## Density and volume per atom across crystals of space group Pm that contain germanium

Below you'll find 6 crystals of space group Pm that contain germanium with their density and volume per atom. These are calculated values. The method was PBEsol, run in GPAW 26.7.0. The mean atomic mass is not a result of the calculations. It follows from the formula.

| crystal | density (g/cm³) | volume per atom (Å³) | mean atomic mass (u) |
|---|---|---|---|
| NiPdSiGe | 8.0 | 13.86 | 66.5 |
| Ni2Pd2Si3Ge | 7.4 | 13.60 | 60.9 |
| W3MoSi6Ge2 | 9.7 | 13.77 | 80.1 |
| CoPt3Si2Ge2 | 12.0 | 14.63 | 105.7 |
| Si2GeSnC4 | 5.1 | 12.11 | 36.9 |
| GeSn2C | 7.0 | 19.19 | 80.5 |

GeSn2C comes out with the largest volume per atom, 19.19 Å³. At the other end is Si2GeSnC4, with 12.11 Å³. Crystals with a larger volume per atom mostly have a higher mean atomic mass as well. It is a tendency, not a strict rule. Against this, NiPdSiGe has a larger volume per atom than W3MoSi6Ge2 (13.86 Å³ against 13.77 Å³). Its mean atomic mass, 66.5 u, is lower than that of W3MoSi6Ge2, 80.1 u.